In this example we computed the density, maximum zone-centre phonon frequency without LO shift, minimum optical phonon frequency and mean nearest-neighbour distance of 6 crystals that contain tin. Every calculation used optPBE-vdW and was run in VASP.

```
crystal,density (g/cm³),"max. phonon at Γ, no LO shift (cm⁻¹)",min. optical phonon at Γ (cm⁻¹),mean nearest-neighbour distance (Å)
SnPb3O6 (R3),8.087,549.50,81.6,2.1741
SnS2 (Fd-3m),4.151,301.74,60.4,2.6131
ZnSnAs2 (I-42d),5.185,221.27,59.1,2.5514
Sn3TeSe5 (R3),5.609,221.10,50.9,2.7880
SnSe2 (R3m),5.878,185.49,53.0,2.8609
Sn3Te2Se (P-3m1),6.002,134.16,-38.6,3.1472
```

The maximum zone-centre phonon frequency without LO shift and the mean nearest-neighbour distance tended to move in opposite directions. Crystals whose maximum zone-centre phonon frequency without LO shift was higher mostly had a mean nearest-neighbour distance that was smaller. The trend breaks for SnS2 and ZnSnAs2. Although the maximum zone-centre phonon frequency without LO shift of SnS2 is higher (301.74 cm⁻¹, compared with 221.27 cm⁻¹ for ZnSnAs2), the mean nearest-neighbour distance of SnS2 is larger (2.6131 Å, compared with 2.5514 Å). The mean nearest-neighbour distance was largest for Sn3Te2Se at 3.1472 Å and smallest for SnPb3O6 at 2.1741 Å. We listed imaginary frequencies as negative numbers in this table. Wherever one appeared, the structure was not stable in the form we had computed.